Below are 8 point defects in crystals that contain gallium with their distance to the site's neighbours and change in volume per atom, all calculated with PBE using VASP 6.6.1.

| crystal | crystal structure | defect | mean distance to neighbours (Å) | change in volume (%) |
|---|---|---|---|---|
| AlGaAsN | Pmm2 | 12.5% C | 2.0275 | 0.406 |
| Ga2PN | P-4m2 | C-doped, cell of 32 atoms | 2.0298 | 0.143 |
| Ga4SbAsP2 | P3m1 | Si-doped, cell of 32 atoms | 2.4004 | −2.430 |
| Ga3SbAs2 | P3m1 | S-doped, cell of 36 atoms | 2.5242 | −0.941 |
| Al3Ga3SbAs5 | P3m1 | 16.7% Ge | 2.5639 | 0.910 |
| Ga4In2As3P3 | P3m1 | Sn-doped, cell of 36 atoms | 2.6398 | 0.471 |
| GaIn2As3 | I-4m2 | 25% Sn | 2.7053 | 2.575 |
| AlGa2Sb3 | P3m1 | Hg-doped, cell of 36 atoms | 2.8030 | 0.711 |

The distance to the site's neighbours ranges from 2.0275 Å for AlGaAsN with 12.5% C to 2.8030 Å for Hg-doped AlGa2Sb3. Where the distance to the site's neighbours is larger, the change in volume per atom tends to be larger as well. The tendency does not hold for Si-doped Ga4SbAsP2 against AlGaAsN with 12.5% C. With a distance to the site's neighbours of 2.4004 Å against 2.0275 Å, Si-doped Ga4SbAsP2 still has a change in volume per atom of −2.430 %, which is smaller than the 0.406 % of AlGaAsN with 12.5% C.